Please find below the density and volume per atom of 14 crystals of space group R-3m, which I calculated with PET-OMat-S in UPET.

```
crystal,density (g/cm³),volume per atom (Å³)
GaCo,8.4,12.730
AlCu4,7.5,12.517
Ta4W3,17.0,17.806
Ti5CN4,5.2,9.735
Fe5NiO8,5.0,11.043
PdSn,9.5,19.587
Ca2PCl,2.4,25.850
CoAgW4,15.2,16.425
CoPt3Si8,7.8,15.438
LiHoSe2,5.9,23.073
Ca3LiMgB3N6,2.6,12.255
Sn5Se3S2,5.6,26.623
Lu2Zn17,8.1,15.861
TiW,11.6,16.622
```

Of the crystals in the table, Sn5Se3S2 has the largest volume per atom, at 26.623 Å³, and Ti5CN4 has the smallest volume per atom, at 9.735 Å³. The density does not follow the volume per atom in any clear way here. The relation used throughout is that density equals the mean atomic mass divided by the volume per atom. The factor 1.6605 converts from u per Å³ to g/cm³.